Below, distance to the site's neighbours, maximum gap near the Fermi level and change in volume per atom for 9 point defects in crystals that contain titanium. All of it was calculated in CP2K at the PBE level.

| crystal | crystal structure | defect | mean distance to neighbours (Å) | max. gap near the Fermi level (eV) | change in volume (%) |
|---|---|---|---|---|---|
| SrCaTi2O6 | I-42m | 16.7% Cl | 2.573 | 2.2 | 18.6 |
| K2TiF6 | P-3m1 | Tl-doped, cell of 27 atoms | 3.027 | 4.1 | 2.5 |
| La2Ti2O7 | Cmc2_1 | Sc-doped, cell of 44 atoms | 2.063 | 2.9 | 1.6 |
| HfTiO4 | F-43m | Ag-doped, cell of 24 atoms | 2.019 | 3.6 | 1.6 |
| HfTi3O8 | P2/m | 6.25% N | 2.043 | 1.7 | 1.0 |
| BaSrTi2O6 | R3m | 16.7% F | 2.202 | 1.9 | 0.7 |
| SrTiO3 | cubic perovskite | Y-doped, cell of 40 atoms | 2.706 | 2.0 | -0.6 |
| BaTiO3 | Amm2 | 16.7% Ni, +1% biaxial strain in the (001) plane | 1.984 | 1.3 | -0.9 |
| TiCdAsP | R3m | 25% O | 2.613 | 1.0 | -1.0 |

On the whole, the crystals with a larger change in volume per atom are also the ones with a larger maximum gap near the Fermi level. Compare SrCaTi2O6 with 16.7% Cl and Ag-doped HfTiO4. The change in volume per atom of SrCaTi2O6 with 16.7% Cl is larger (18.6 % against 1.6 %), but its maximum gap near the Fermi level is smaller (2.2 eV against 3.6 eV). Looking at maximum gap near the Fermi level, the range runs from 1.0 eV for TiCdAsP with 25% O up to 4.1 eV for Tl-doped K2TiF6.